Results for point defects in crystals that contain silicon: gap between filled and empty levels and defect formation energy

We calculated the gap between filled and empty levels and defect formation energy of 13 point defects in crystals that contain silicon with PBEsol as implemented in VASP 6.6.1, and the values are collected in the table.

```
crystal    crystal structure                                             defect  gap between filled and empty levels (eV)  defect formation energy (eV)
Si13Sn                   R3m       Si vacancy (site 12 of 13), cell of 41 atoms                                       0.0                           3.3
Ge2SiN4                   Pm  Si-on-Ge antisite (site 2 of 4), cell of 28 atoms                                       2.9                          −2.6
Si5Ge7N16                 P1        N vacancy (site 14 of 16), cell of 27 atoms                                       0.0                           3.6
SiGe                      Cm         Ge vacancy (site 3 of 5), cell of 29 atoms                                       0.0                           3.4
MgSiN2                Pna2_1          N vacancy (site 1 of 2), cell of 31 atoms                                       0.4                           5.5
Si2Ge3Sn                P3m1  Ge-on-Sn antisite (site 1 of 2), cell of 48 atoms                                       0.0                          −0.3
Hf2Si3C5                P3m1         Hf vacancy (site 1 of 2), cell of 29 atoms                                       0.0                           7.8
Si9Ge                    R3m         Si vacancy (site 6 of 9), cell of 39 atoms                                       0.0                           3.2
Si2Ge2SnC               P3m1                 Ge-on-C antisite, cell of 24 atoms                                       0.0                          −0.8
TiSi3O8                 C2/m          O vacancy (site 3 of 3), cell of 35 atoms                                       0.7                           6.1
SiGe11                  P3m1        Ge vacancy (site 4 of 11), cell of 35 atoms                                       0.0                           2.2
Si3Ge5                  P3m1  Ge-on-Si antisite (site 2 of 3), cell of 32 atoms                                       0.1                           0.1
SiGe5Sn2                P3m1        Sn vacancy (next to 4 Ge), cell of 31 atoms                                       0.0                           2.0
```

The highest defect formation energy in the set belonged to the Hf vacancy in Hf2Si3C5, at 7.8 eV, while the Si-on-Ge antisite in Ge2SiN4 had the lowest defect formation energy, at −2.6 eV. A comparison of the defect formation energy with the gap between filled and empty levels revealed no systematic connection for these crystals. Averaged over the 9 crystals that contain germanium, the defect formation energy was 1.2 eV, whereas the average over the rest was 5.7 eV. Defect energies were calculated for neutral defects, with atoms exchanged with the pure elements.